Each row is one of 15 crystals of space group P4mm, and the columns give the effective electron mass and density. The numbers are calculated, using r2SCAN as implemented in VASP 6.6.1.

| crystal | electron mass (mₑ) | density (g/cm³) |
|---|---|---|
| LaCu2BiSe2O2 | 0.2 | 7.8 |
| BaCd2AsP | 0.2 | 5.2 |
| SrHfS3 | 0.3 | 4.9 |
| CaZrPb2O6 | 0.3 | 7.1 |
| NaSn2BiO6 | 0.3 | 7.0 |
| WTeO6 | 0.3 | 6.3 |
| Sr2Cu2SeSF2 | 0.3 | 5.4 |
| Sr2Cu2SeOF2 | 0.4 | 5.7 |
| BaTaNO2 | 0.5 | 8.5 |
| BaZr2PbO6 | 0.5 | 7.0 |
| SrCaTi2O6 | 0.6 | 4.5 |
| Sr2HfTiO6 | 0.7 | 6.4 |
| Ca2TiSnO6 | 0.7 | 4.6 |
| Ti2SnPb3O9 | 0.8 | 8.3 |
| LaLuCu2Te2O2 | 1.5 | 7.8 |

The density is highest for BaTaNO2 (8.5 g/cm³) and lowest for SrCaTi2O6 (4.5 g/cm³). Sorting by density tells you little about the effective electron mass. The two don't follow each other in any obvious way in this set. A quick split helps here: the 12 crystals that contain oxygen come to 6.8 g/cm³ in mean density, the others to 5.2 g/cm³.